Oxygen-doped crystals: maximum atomic spin moment and gap between filled and empty levels

All values below are calculated results, not measurements: maximum atomic spin moment and gap between filled and empty levels of 6 oxygen-doped crystals, obtained with HSE06 using VASP. Geometries come from an earlier relaxation with PBEsol.

<table>
<tr><th>crystal</th><th>crystal structure</th><th>defect</th><th>max. spin moment of an atom (μB)</th><th>gap between filled and empty levels (eV)</th></tr>
<tr><td>InAs</td><td>wurtzite</td><td>O-doped, cell of 36 atoms</td><td>0.04</td><td>0.000</td></tr>
<tr><td>AlAs</td><td>wurtzite</td><td>O-doped, cell of 48 atoms</td><td>0.04</td><td>0.124</td></tr>
<tr><td>GaAlP2</td><td>P3m1</td><td>O-doped, cell of 36 atoms</td><td>0.15</td><td>0.501</td></tr>
<tr><td>NiCN2</td><td>Cmcm</td><td>O-doped, cell of 32 atoms</td><td>1.55</td><td>0.870</td></tr>
<tr><td>Si2GeN4</td><td>P2_1/m</td><td>O-doped, cell of 28 atoms</td><td>0.34</td><td>1.408</td></tr>
<tr><td>CsAs4F13</td><td>I-4</td><td>O-doped, cell of 36 atoms</td><td>0.28</td><td>2.402</td></tr>
</table>

The 3 crystals that contain arsenic have a mean maximum atomic spin moment of 0.12 μB, the rest a mean of 0.68 μB. There is a positive tendency between gap between filled and empty levels and maximum atomic spin moment. Where the gap between filled and empty levels is larger, the maximum atomic spin moment is mostly larger too. The tendency breaks for O-doped CsAs4F13 and O-doped NiCN2. Although the gap between filled and empty levels of O-doped CsAs4F13 (2.402 eV) is larger than that of O-doped NiCN2 (0.870 eV), the maximum atomic spin moment of O-doped CsAs4F13 (0.28 μB) is smaller than that of O-doped NiCN2 (1.55 μB).